# Calculated lattice parameter a and band gap of crystals of space group R3m that contain tellurium

Here we have calculated the lattice parameter a and band gap for 9 crystals of space group R3m that contain tellurium, using AM05 as the method and Quantum ESPRESSO as the program, and collected the results in a table. The mean atomic mass in the table is not a result of the calculations. It follows directly from the chemical formula. A calculation of this kind does not reveal whether each crystal can be made in practice, and some of the crystals here exist only on paper.

\begin{tabular}{lrrr}
\hline
crystal & a (Å) & band gap (eV) & mean atomic mass (u) \\
\hline
Mg2TeS & 4.27 & 1.47 & 52.1 \\
ZnCdTe2 & 4.45 & 0.75 & 108.2 \\
Zn2TeS & 4.05 & 0.30 & 72.6 \\
MgHgTeSe & 4.46 & 0.25 & 107.9 \\
ZnHgTeSe & 4.31 & 0.00 & 118.1 \\
Cd3Hg2Te5 & 4.63 & 0.00 & 137.6 \\
NiCuTeSe & 3.65 & 0.00 & 82.2 \\
CdHgTeSe & 4.48 & 0.00 & 129.9 \\
Hg2TeS & 4.41 & 0.00 & 140.2 \\
\hline
\end{tabular}

There is a clear trend between the mean atomic mass and the lattice parameter a. On the whole, the crystals with a higher mean atomic mass also show a larger lattice parameter a. The comparison of ZnHgTeSe with MgHgTeSe goes against the trend. Although ZnHgTeSe has the higher mean atomic mass of the two, 118.1 u rather than 107.9 u, its lattice parameter a is smaller: 4.31 Å against 4.46 Å. Of all the crystals listed, Cd3Hg2Te5 has the largest lattice parameter a (4.63 Å) and NiCuTeSe the smallest (3.65 Å).